# Table of ionisation energy, electron affinity and band gap for single layers

Listed here are 10 single layers together with their ionisation energy, electron affinity and band gap, which were obtained from LDA calculations in VASP. The geometries used here come from an earlier relaxation with rev-vdW-DF2.

```json
[
  {"crystal": "MoSiH4N2", "ionisation energy (eV)": 6.4, "electron affinity (eV)": 4.769, "band gap (eV)": 1.65},
  {"crystal": "TlAuI4", "ionisation energy (eV)": 6.2, "electron affinity (eV)": 5.474, "band gap (eV)": 0.68},
  {"crystal": "Sc2Ge2Se5", "ionisation energy (eV)": 6.1, "electron affinity (eV)": 5.186, "band gap (eV)": 0.87},
  {"crystal": "Ge2NCl", "ionisation energy (eV)": 5.8, "electron affinity (eV)": 4.803, "band gap (eV)": 0.95},
  {"crystal": "TlI", "ionisation energy (eV)": 5.5, "electron affinity (eV)": 2.901, "band gap (eV)": 2.58},
  {"crystal": "Sn2AsBr", "ionisation energy (eV)": 5.4, "electron affinity (eV)": 4.831, "band gap (eV)": 0.58},
  {"crystal": "SnBiSbTe4", "ionisation energy (eV)": 5.2, "electron affinity (eV)": 4.584, "band gap (eV)": 0.63},
  {"crystal": "MoTe2", "ionisation energy (eV)": 5.2, "electron affinity (eV)": 4.045, "band gap (eV)": 1.11},
  {"crystal": "WMoTe4", "ionisation energy (eV)": 5.1, "electron affinity (eV)": 3.964, "band gap (eV)": 1.10},
  {"crystal": "GeSe", "ionisation energy (eV)": 4.8, "electron affinity (eV)": 3.701, "band gap (eV)": 1.05}
]
```

Of all entries, Sn2AsBr has the smallest band gap at 0.58 eV, whereas TlI reaches 2.58 eV, the largest band gap listed. There is a general tendency for the electron affinity to be smaller where the band gap is larger. One deviation concerns MoSiH4N2 and GeSe, where the band gap is larger for MoSiH4N2 (1.65 eV, compared with 1.05 eV for GeSe) but the electron affinity of MoSiH4N2 (4.769 eV) is larger than that of GeSe (3.701 eV).